The table lists net spin moments per atom for 8 crystals of space group P4/mmm that contain palladium, calculated with PBE in SIESTA 5.4.2. Mean atomic masses are listed for reference. They follow from the formula alone.

```
crystal      mean atomic mass (u)  net moment per atom (μB)
Fe2PdIr                     102.6                       0.0
FePd3                        93.8                       0.0
FePdIr6                     164.4                       0.3
FeAuPd6                     111.4                       0.6
FeCoNi5Pd                    64.3                       1.1
MnFeNi5Pd                    63.8                       1.2
Fe5Co2Ni2Pd                  62.1                       1.9
Fe8Co7Pd                     60.4                       2.2
```

The mean atomic mass and the net spin moment per atom tend to move in opposite directions: a higher mean atomic mass usually comes with a smaller net spin moment per atom. An exception appears with FeAuPd6 (mean atomic mass 111.4 u, net spin moment per atom 0.6 μB) and FePd3 (mean atomic mass 93.8 u, net spin moment per atom 0.0 μB): the crystal with the higher mean atomic mass, FeAuPd6, has the larger net spin moment per atom. Averaged over the 3 crystals that contain cobalt, the net spin moment per atom is 1.7 μB, against 0.4 μB for the rest.

Whether all of these crystals can be made is not something these calculations tell us, and some are known only on paper.